Films that contain phosphorus: band gap, work function and mean nearest-neighbour distance

Here are the band gap, work function and mean nearest-neighbour distance of 17 films that contain phosphorus, as obtained from PBE calculations with GPAW 26.7.0.

\begin{tabular}{lrrrrr}
\hline
crystal & crystal structure & film & band gap (eV) & work function (eV) & mean nearest-neighbour distance (Å) \\
\hline
BP(11-20) & R-3m & 4.8 Å & 0.000 & 5.44 & 1.798 \\
ZnGeAsP(11-20) & R3m & 6.0 Å & 0.000 & 5.19 & 2.383 \\
MnP(001) & Pnma & 5.9 Å & 0.000 & 5.04 & 2.284 \\
Ni3As4P2(111) & – & 10 Å, P at the surface & 0.000 & 5.01 & 2.489 \\
CrFeBP(100) & Pmn2\_1 & 3.4 Å & 0.000 & 4.76 & 2.056 \\
Ta2AsP(010) & Imm2 & 8.5 Å & 0.000 & 4.70 & 2.537 \\
TaNbP2(100) & Imm2 & 6.7 Å & 0.000 & 4.67 & 2.465 \\
InSb2P3(11-20) & P-6m2 & 4.7 Å & 0.000 & 4.66 & 2.593 \\
Nb2AsP(100) & Imm2 & 8.5 Å & 0.000 & 4.59 & 2.499 \\
MoP(11-20) & WC type & 6.5 Å & 0.000 & 4.55 & 2.414 \\
NbP(100) & I4\_1md & 5.0 Å & 0.000 & 4.47 & 2.459 \\
TaNbP4(010) & Cm & 4.9 Å & 0.000 & 4.47 & 2.387 \\
Al5Sb3P2(100) & – & 14 Å, P at the surface & 0.000 & 4.36 & 2.648 \\
ScTiP2(001) & – & 11 Å, Ti at the surface & 0.000 & 4.23 & 2.498 \\
TaP(11-20) & WC type & 11.6 Å & 0.000 & 4.17 & 2.511 \\
YInP2(11-20) & R-3m & 6.0 Å & 0.000 & 4.16 & 2.754 \\
KMnP(100) & P4/nmm & 5.7 Å & 0.000 & 2.84 & 2.586 \\
\hline
\end{tabular}

The mean nearest-neighbour distance and the work function tend to move in opposite directions in this table. Compare Ta2AsP(010) with NbP(100): at 2.537 Å against 2.459 Å, the mean nearest-neighbour distance of Ta2AsP(010) is larger, while its work function of 4.70 eV is larger than the 4.47 eV of NbP(100). YInP2(11-20) has the largest mean nearest-neighbour distance in the table at 2.754 Å, and BP(11-20) the smallest mean nearest-neighbour distance at 1.798 Å. InSb2P3(11-20) and KMnP(100) have nearly the same mean nearest-neighbour distance (2.593 Å and 2.586 Å), but clearly different work functions: 4.66 eV and 2.84 eV.